Quantum ESPRESSO 7.5 calculations with PBEsol gave the static permittivity and elastic constant C33 of the 7 crystals that contain scandium tabulated below.

```
crystal,structure,static relative permittivity,C33 (GPa)
ScAlAs2,P3m1,13.4,93
ScAl2GaN4,P-42m,10.5,245
Sc2AlInN4,R-3m,36.7,424
ScPO4,I4_1/amd,11.5,405
ScAl5N6,R3,10.0,247
ScAlGa2N4,P-4m2,10.9,243
ScAl2Ga3N6,P-4m2,10.5,253
```

The static permittivity is highest for Sc2AlInN4 and lowest for ScAl5N6, at 36.7 and 10.0. Knowing the elastic constant C33 says little here about the static permittivity.